Calculations with PBEsol in GPAW 26.7.0 were performed for 10 crystals that contain zirconium, and the resulting minimum direct gap, mean nearest-neighbour distance and formation energy are collected in the table below.

| crystal | minimum direct gap (eV) | mean nearest-neighbour distance (Å) | formation energy (eV/atom) |
|---|---|---|---|
| Zr3SiO8 (P2/m) | 2.6 | 1.955 | -3.182 |
| ZrSnO3 (cubic perovskite) | 1.7 | 2.231 | -2.390 |
| Ba3ZrTi2O9 (P-3m1) | 2.3 | 2.161 | -3.249 |
| SrZrHfPbO6 (F-43m) | 3.1 | 2.232 | -2.934 |
| Mg2ZrTiO6 (Fm-3m) | 1.2 | 2.097 | -2.572 |
| ZrTiO4 (P2/c) | 2.8 | 1.949 | -3.285 |
| Zr2HfSn3O9 (Cmmm) | 1.6 | 2.152 | -2.413 |
| ZrHf2SnS8 (I-42m) | 1.1 | 2.482 | -1.181 |
| Zr2TiO6 (P-3m1) | 2.1 | 2.107 | -3.276 |
| Zr3HfO8 (C2/m) | 3.6 | 2.090 | -3.485 |

Crystals with a larger mean nearest-neighbour distance mostly have a higher formation energy as well. This does not hold for Ba3ZrTi2O9 and Mg2ZrTiO6. The mean nearest-neighbour distance of Ba3ZrTi2O9 is larger (2.161 Å against 2.097 Å), but its formation energy is lower (-3.249 eV/atom against -2.572 eV/atom). SrZrHfPbO6 and Zr2HfSn3O9 constitute a further counterexample. The larger mean nearest-neighbour distance is obtained for SrZrHfPbO6, at 2.232 Å compared with 2.152 Å for Zr2HfSn3O9. Nevertheless, the formation energy of SrZrHfPbO6 (-2.934 eV/atom) is lower than the -2.413 eV/atom calculated for Zr2HfSn3O9. Of the crystals listed, ZrHf2SnS8 has the largest mean nearest-neighbour distance, at 2.482 Å, and ZrTiO4 the smallest, at 1.949 Å.